### Calculated transverse speed of sound, band gap and bulk modulus of crystals of four elements

Using the unnamed code at the PBEsol level, we obtain the transverse speed of sound, band gap and bulk modulus of 12 crystals of four elements, listed in the table.

| crystal | transverse speed of sound (km/s) | band gap (eV) | bulk modulus (GPa) |
|---|---|---|---|
| HfNbW2N4 (P3m1) | 3.1 | 0.00 | 342 |
| AlIn3As3N (P3m1) | 2.3 | 0.00 | 68 |
| ZrAlCN (R3m) | 4.3 | 0.00 | 225 |
| YSc3Pt4Bi4 (P-43m) | 2.0 | 0.00 | 107 |
| LiAlCo4Se8 (F-43m) | 2.5 | 0.26 | 84 |
| Ga2Cu2SeS3 (C2) | 2.7 | 0.63 | 83 |
| NaGa2AgTe4 (I-4) | 1.3 | 0.72 | 36 |
| ScZnAsSe (R3m) | 1.6 | 1.31 | 57 |
| Cs2PtClF5 (I4mm) | 1.2 | 2.42 | 14 |
| LiMg2GaS4 (I-42m) | 2.8 | 3.14 | 51 |
| Mg2Zr3TiO10 (Cm) | 3.8 | 3.39 | 153 |
| Li3Al2GaO6 (C2/m) | 4.9 | 5.18 | 142 |

Sorting by transverse speed of sound, we find that the bulk modulus mostly rises along with it. A case that does not fit is the comparison of LiMg2GaS4 (transverse speed of sound 2.8 km/s, bulk modulus 51 GPa) with YSc3Pt4Bi4 (transverse speed of sound 2.0 km/s, bulk modulus 107 GPa), where the higher transverse speed of sound is accompanied by a lower bulk modulus. The transverse speed of sound is highest for Li3Al2GaO6, at 4.9 km/s, and lowest for Cs2PtClF5, at 1.2 km/s.

Calculated with PBEsol, band gaps usually fall short of the measured values.